# Crystals that contain antimony: Debye temperature, mean nearest-neighbour distance and shear modulus from calculation

Using SevenNet-0 as implemented in SevenNet, we computed the Debye temperature, mean nearest-neighbour distance and shear modulus of 14 crystals that contain antimony, and the table shows them side by side.

| crystal | structure | elastic Debye temperature (K) | mean nearest-neighbour distance (Å) | shear modulus (GPa) |
|---|---|---|---|---|
| Ga3InSb4 | Pm-3m | 193 | 2.9502 | 19.19 |
| AlIn2SbAs2 | P3m1 | 195 | 2.6046 | 16.12 |
| Sn2Sb2O7 | Fd-3m | 439 | 2.1452 | 65.01 |
| LiLuRhSb | F-43m | 192 | 2.8507 | 20.88 |
| K2Na3CuSb2 | R3m | 153 | 3.0001 | 6.37 |
| Al2GaSb3 | P3m1 | 209 | 2.6940 | 17.07 |
| AlIn3Au2Sb6 | C222 | 120 | 2.7556 | 8.03 |
| NbSbO5 | Cmc2_1 | 317 | 1.9572 | 25.39 |
| BiSbO4 | P2_1/c | 283 | 2.0131 | 31.60 |
| NaSbSe2 | R-3m | 211 | 2.9486 | 16.90 |
| FeSb3 | Im-3 | 192 | 2.5393 | 19.75 |
| AlGaSbAs | R3m | 235 | 2.5294 | 20.16 |
| GaIn3Sb4 | Pm-3m | 180 | 3.0346 | 17.82 |
| AlGaAuSb3 | Imm2 | 128 | 2.6896 | 8.38 |

A higher shear modulus generally goes with a higher Debye temperature here, although individual crystals may not follow it. The rule does not hold for every pair. LiLuRhSb has a higher shear modulus than NaSbSe2 (20.88 GPa against 16.90 GPa), yet a lower Debye temperature (192 K against 211 K). AlIn3Au2Sb6 has the lowest Debye temperature in the set, 120 K, while that of Sn2Sb2O7 is the highest, at 439 K.